Results for films that contain aluminium: work function, surface energy and density of states near the Fermi level

For 18 films that contain aluminium, the table gives the work function, surface energy and density of states near the Fermi level as calculated with PBEsol. The calculations were run in GPAW.

| crystal | crystal structure | film | work function (eV) | surface energy (J/m²) | DOS within 0.2 eV of the Fermi level (states/eV per atom) |
|---|---|---|---|---|---|
| TaAlOs2(110) | Heusler | 6.5 Å | 4.852 | 3.11 | 0.8 |
| Al6Co2RhRu3(100) | P2/m | 6.2 Å | 4.830 | 2.53 | 0.9 |
| AlCo(11-20) | WC type | 4.1 Å | 4.220 | 2.33 | 1.3 |
| MnAl2Fe(110) | P4/mmm | 4.0 Å | 4.607 | 2.06 | 0.7 |
| Zr2ZnAl2Ni(010) | C2/m | 5.7 Å | 4.157 | 1.93 | 0.8 |
| TiAl3NiPt(010) | Amm2 | 3.9 Å | 4.287 | 1.81 | 0.8 |
| Al3Rh(11-20) | P-6m2 | 4.4 Å | 4.303 | 1.58 | 0.6 |
| ScAl3(111) | Cu3Au type | 7.1 Å | 4.278 | 1.42 | 0.6 |
| Al12Mo(001) | Im-3 | 3.8 Å | 4.219 | 1.38 | 0.7 |
| AlCuAg(100) | C2/m | 13.1 Å | 4.621 | 1.25 | 0.3 |
| ZnAl4Cu(100) | I422 | 12.2 Å | 4.380 | 1.21 | 0.4 |
| AlPt(110) | CsCl type | 13.0 Å | 4.849 | 1.19 | 0.3 |
| Al6Ag(100) | C2/m | 8.7 Å | 4.343 | 1.15 | 0.4 |
| ZnAl2(10-10) | CdI2 type | 12.1 Å | 4.289 | 1.00 | 0.3 |
| BaAl4(100) | I4/mmm | 6.8 Å | 3.676 | 0.93 | 0.6 |
| AlGa(100) | Cmmm | 14.2 Å | 4.246 | 0.81 | 0.4 |
| AlSb(100) | I-4m2 | 5.4 Å | 4.275 | 0.38 | 0.3 |
| GaAl3As4(11-20) | P-3m1 | 3.7 Å | 5.532 | 0.36 | 0.3 |

Across most of the table, the crystals with a higher density of states near the Fermi level are also the ones with a higher surface energy. This does not hold for BaAl4(100) and AlCuAg(100). Although BaAl4(100) has the higher density of states near the Fermi level of the two (0.6 states/eV per atom against 0.3 states/eV per atom), its surface energy is lower, at 0.93 J/m² against 1.25 J/m². A further exception concerns AlGa(100) and AlPt(110). AlGa(100) has the higher density of states near the Fermi level of the two (0.4 states/eV per atom against 0.3 states/eV per atom), yet its surface energy of 0.81 J/m² is lower than the 1.19 J/m² of AlPt(110). The two ends of the surface energy column are TaAlOs2(110), whose value of 3.11 J/m² is the highest, and GaAl3As4(11-20), whose value of 0.36 J/m² is the lowest.